# Point defects in crystals that contain strontium: change in volume per atom and distance to the site's neighbours

Using SIESTA and PBE, we calculated the change in volume per atom and distance to the site's neighbours of 10 point defects in crystals that contain strontium, and the table that follows lists them for each crystal.

```
crystal     crystal structure                                                              defect  change in volume (%)  mean distance to neighbours (Å)
SrTiO3                 P4/mmm    Y-doped, +1% biaxial strain in the (001) plane, cell of 30 atoms                 −1.08                             2.73
Sr5CdO6                  Pmmm                                          Pb-doped, cell of 24 atoms                  0.44                             2.64
Sr4LiMg                  I422                                          In-doped, cell of 24 atoms                 −0.52                             3.58
Sr2Si                    Pnma                                                               25% P                 −1.50                             3.42
SrIr2                I4_1/amd                       25% La, −1% biaxial strain in the (001) plane                 −0.35                             3.22
SrMg2Bi2                P-3m1                                                              25% Sn                 −0.86                             2.96
SrCl2                fluorite                                                            12.5% Se                  2.27                             3.12
Sr                        fcc                                          Ba-doped, cell of 27 atoms                  0.39                             4.14
KSrCO3F                  Amm2  Y-doped, +2% biaxial strain in the (11-20) plane, cell of 28 atoms                 −1.34                             2.43
SrCa2MgPb2             Pmn2_1                                                            12.5% Ga                 −0.88                             3.11
```

Knowing the change in volume per atom of a crystal here tells you little about its distance to the site's neighbours, since the two show no clear connection. The distance to the site's neighbours ranges from 2.43 Å for Y-doped KSrCO3F up to 4.14 Å for Ba-doped Sr. A mean distance to the site's neighbours of 2.60 Å is found for the 3 crystals that contain oxygen, against 3.36 Å for all the others.